## Debye temperature, formation energy and Poisson's ratio of crystals of four elements

Each row gives the calculated Debye temperature, formation energy and Poisson's ratio of one of 17 crystals of four elements (PET-OMat-S, UPET 0.3.1). Such calculations cannot tell whether each of these crystals can be made. Some exist only on paper.

| crystal | elastic Debye temperature (K) | formation energy (eV/atom) | Poisson's ratio |
|---|---|---|---|
| Ti3CrCN3 (Pm) | 865 | -1.019 | 0.2335 |
| Li12ReMoN8 (P-4m2) | 661 | -0.746 | 0.1614 |
| HfTi2TaN4 (P2/m) | 554 | -1.578 | 0.2848 |
| TaVMoC2 (R3m) | 522 | -0.432 | 0.2856 |
| Al4AsP2N (Pm) | 500 | -0.563 | 0.2721 |
| Ti2Al3PtRu4 (R3m) | 471 | -0.851 | 0.2758 |
| HfCoNiSi2 (Cmme) | 425 | -0.744 | 0.3045 |
| Co2Ni6Si3Ge (P3m1) | 400 | -0.403 | 0.3744 |
| Al2Ni3Cu2Rh (Fmm2) | 400 | -0.267 | 0.3400 |
| TiAlCoAg (Pmmm) | 355 | -0.128 | 0.3443 |
| Hf3ZnGa3Co2 (P-6) | 321 | -0.494 | 0.2970 |
| AlGaInAs3 (Cc) | 295 | -0.341 | 0.2622 |
| Ba3Sr3Zn2N6 (P-6) | 282 | -0.372 | 0.2608 |
| Fe3CoAg4Pt4 (Pmm2) | 276 | 0.067 | 0.3281 |
| Cd3CoSeS3 (Amm2) | 236 | -0.439 | 0.3283 |
| Ga2In2BiAs3 (P3m1) | 190 | -0.125 | 0.3191 |
| Eu2MnCrBi4 (Imm2) | 171 | -0.253 | 0.2188 |

Broadly, Debye temperature and formation energy run opposite, so a higher Debye temperature usually means a lower formation energy. Compare Al2Ni3Cu2Rh and Cd3CoSeS3: the Debye temperature is 400 K against 236 K, so higher for Al2Ni3Cu2Rh, but the formation energy of Al2Ni3Cu2Rh, -0.267 eV/atom, is higher than the -0.439 eV/atom of Cd3CoSeS3.